## Change in volume per atom and distance to the site's neighbours for point defects in crystals that contain oxygen

11 point defects in crystals that contain oxygen, change in volume per atom and distance to the site's neighbours. All values calculated with PET-OMat-S in UPET 0.3.1.

| crystal | crystal structure | defect | change in volume (%) | mean distance to neighbours (Å) |
|---|---|---|---|---|
| Si3GeO8 | Pmmm | 12.5% Cl | 37.591 | 2.4625 |
| LiNbO3 | R3c | Lu-doped, cell of 40 atoms | 2.899 | 2.1911 |
| Cu2O | Pn-3m | Mn-doped, cell of 24 atoms | 1.729 | 1.9683 |
| SiO2 | rutile | 6.25% N, +1% biaxial strain in the (001) plane | 0.507 | 1.8213 |
| MgZnO2 | P3m1 | 11.1% Fe | 0.428 | 2.0308 |
| GaInO3 | R3c | 25% Mo | 0.264 | 2.1625 |
| MgZn3O4 | P-43m | 8.33% Cu | −0.275 | 2.0099 |
| HfO2 | P4_2/nmc | 6.25% W | −0.465 | 2.1033 |
| La2AlGaO6 | I4/m | Y-doped, cell of 40 atoms | −0.812 | 2.7020 |
| BAsO4 | I-4 | P-doped, cell of 30 atoms | −1.717 | 1.5486 |
| Na2FeO4 | Cmcm | 8.33% Mg | −3.986 | 2.1290 |

Sorting by change in volume per atom gives no clear pattern in distance to the site's neighbours. Change in volume per atom ranges from −3.986 % for Na2FeO4 with 8.33% Mg to 37.591 % for Si3GeO8 with 12.5% Cl.